## Crystals of space group I-4m2 that contain sulfur and their lattice parameter c, elastic constant C12 and entropy at 298 K

For each of 9 crystals of space group I-4m2 that contain sulfur, the lattice parameter c, elastic constant C12 and entropy at 298 K were calculated using PET-OMAD-S as implemented in UPET, and the results are collected in the following table.

```
crystal,c (Å),C12 (GPa),entropy at 298 K (J/(K·mol of atoms))
Be2CdS3,16.12,31.26,22.3
Zn2CdS3,16.70,35.34,31.8
Mg2CdS3,17.04,36.33,29.7
MgZn2Se2S,17.08,28.82,33.4
Zn2HgSe2S,17.35,33.06,38.8
Zn3Te2S,17.47,22.11,37.4
CdHg2S3,17.53,38.84,42.0
BeCd2Te2S,18.36,24.07,37.0
Cd3Te2S,18.78,25.94,44.2
```

Crystals with a higher entropy at 298 K generally also have a larger lattice parameter c, although the trend is not without exceptions. Zn2HgSe2S and BeCd2Te2S provide a counterexample. The entropy at 298 K of Zn2HgSe2S is higher (38.8 J/(K·mol of atoms) against 37.0 J/(K·mol of atoms)), but the lattice parameter c of Zn2HgSe2S is smaller (17.35 Å against 18.36 Å). The entropy at 298 K ranges from 22.3 J/(K·mol of atoms) for Be2CdS3 to 44.2 J/(K·mol of atoms) for Cd3Te2S.